This table contains 10 oxygen vacancies in crystals that contain oxygen. Their maximum shift of a host atom and outward shift of the neighbours were not taken from experiment but calculated with PET-OMat-S in UPET.

```
crystal    crystal structure                                               defect  max. shift of a host atom (Å)  mean outward shift of neighbours (Å)
ZrTiPb2O6               Amm2           O vacancy (next to 1 Zr), cell of 29 atoms                          0.614                                  0.39
TaInO4                  P2/c  O vacancy (next to 1 In and 2 Ta), cell of 23 atoms                          0.762                                 −0.15
NbVO5                     Cc            O vacancy (site 4 of 5), cell of 27 atoms                          0.265                                  0.12
Li2TaNbO6                 R3            O vacancy (site 1 of 2), cell of 39 atoms                          0.278                                  0.11
CdO                 wurtzite                          O vacancy, cell of 35 atoms                          0.279                                 −0.21
Sn3PbO8                 Cmmm            O vacancy (site 3 of 3), cell of 23 atoms                          0.716                                 −0.11
Mg2SiO4               spinel                          O vacancy, cell of 27 atoms                          0.107                                 −0.11
NaCaSiHO4               P2_1            O vacancy (site 1 of 4), cell of 31 atoms                          0.410                                 −0.17
Sr2ScVO6                I4/m            O vacancy (6-fold site), cell of 29 atoms                          0.509                                  0.20
Sc2AsPO8               I-4m2            O vacancy (next to 1 P), cell of 35 atoms                          0.236                                 −0.17
```

Within this set of crystals, the outward shift of the neighbours cannot be inferred from the maximum shift of a host atom, since no clear connection between the two is present. The outward shift of the neighbours ranges from −0.21 Å for the O vacancy in CdO to 0.39 Å for the O vacancy in ZrTiPb2O6. The O vacancy in Li2TaNbO6 and the O vacancy in CdO have nearly the same maximum shift of a host atom (0.278 Å and 0.279 Å), but clearly different values of the outward shift of the neighbours (0.11 Å and −0.21 Å).